# Computed formation energy, density and lattice parameter a of selected crystals of space group P3m1 that contain tellurium

Calculations with rev-vdW-DF2 in VASP 6.6.1 were carried out for 18 crystals of space group P3m1 that contain tellurium, and the resulting formation energy, density and lattice parameter a are collected below. The mean atomic mass is not a result of the calculations but follows from the formula.

```
crystal	formation energy (eV/atom)	density (g/cm³)	mean atomic mass (u)	a (Å)
TiMoTe2S2	-0.78	5.83	77.19	3.4181
WMo2Te4Se2	-0.32	7.89	116.01	3.4497
WMo3Te7S	-0.27	7.94	116.41	3.4879
TiMoTe3S	-0.63	6.37	93.11	3.5348
VWMo2Te8	-0.21	7.91	120.62	3.5459
Nb4Te5Se3	-0.59	6.88	103.88	3.5809
ZrTi3Te3Se5	-1.03	5.79	84.37	3.6659
Ti4Te7S	-0.69	5.91	93.06	3.6902
Ti2PtTe4Se2	-0.70	7.04	106.57	3.8083
ZrWSnTe6	-0.22	7.39	128.82	3.8768
Al2CuGeTe5	-0.21	6.01	92.02	4.0109
AlInTeSe	-0.43	4.75	87.09	4.0545
Ge2SbPTe5	-0.02	6.14	104.00	4.1722
AlSb2PTe5	-0.04	6.02	104.39	4.2103
MnGeBi2Te5	-0.13	7.15	131.50	4.2975
InGeSb3Te7	-0.15	6.38	120.49	4.2986
In2GeSb2Te7	-0.17	6.42	119.92	4.3030
HgGeSb2Te5	-0.09	7.05	128.30	4.3329
```

A larger lattice parameter a mostly goes with a higher formation energy. One departure from this is found for Ti2PtTe4Se2 compared with WMo3Te7S. The lattice parameter a is larger for Ti2PtTe4Se2 (3.8083 Å against 3.4879 Å), but the formation energy is lower (-0.70 eV/atom against -0.27 eV/atom). Among the 6 crystals that contain germanium, the lattice parameter a averages 4.2359 Å, against 3.6936 Å among the others.